**Calculated densities of crystals of three elements**

The densities of 19 crystals of three elements were calculated with PBEsol in GPAW 26.7.0 and are tabulated below. The mean atomic mass is not a calculated result but follows from the chemical formula.

\begin{tabular}{lrr}
\hline
crystal & density (g/cm³) & mean atomic mass (u) \\
\hline
LiMg4As3 (P-6m2) & 3.21 & 41.1 \\
MnInCl3 (R3m) & 3.74 & 55.2 \\
Li2SnTe3 (Cm) & 4.64 & 85.9 \\
Ca3La3Sn2 (Pmmm) & 5.24 & 96.8 \\
Co3RuSi8 (Cmmm) & 5.29 & 41.9 \\
SiSn6O8 (F-43m) & 5.30 & 57.9 \\
Y2BiP3 (P-6m2) & 5.66 & 80.0 \\
Sn3PbSe8 (Cmmm) & 5.90 & 99.6 \\
Pb2TeSe (P-4m2) & 6.08 & 155.2 \\
Sn3CO8 (Cmmm) & 6.47 & 41.3 \\
MgHg3Te4 (I-42m) & 6.90 & 142.1 \\
MnCdTe2 (Pmmm) & 7.03 & 105.6 \\
Zr2SeC (P6\_3/mmc) & 7.13 & 68.4 \\
BaSnO3 (Imma) & 7.20 & 60.8 \\
ScHfB4 (Immm) & 7.56 & 44.4 \\
Ni8Si3Ge (Imm2) & 7.98 & 52.2 \\
Fe3GeC (Pm-3m) & 8.21 & 50.4 \\
Hf4Co7Ge6 (Im-3m) & 11.11 & 91.9 \\
IrOsGe (P4/nmm) & 16.68 & 151.7 \\
\hline
\end{tabular}

Density and mean atomic mass are not clearly related in these crystals.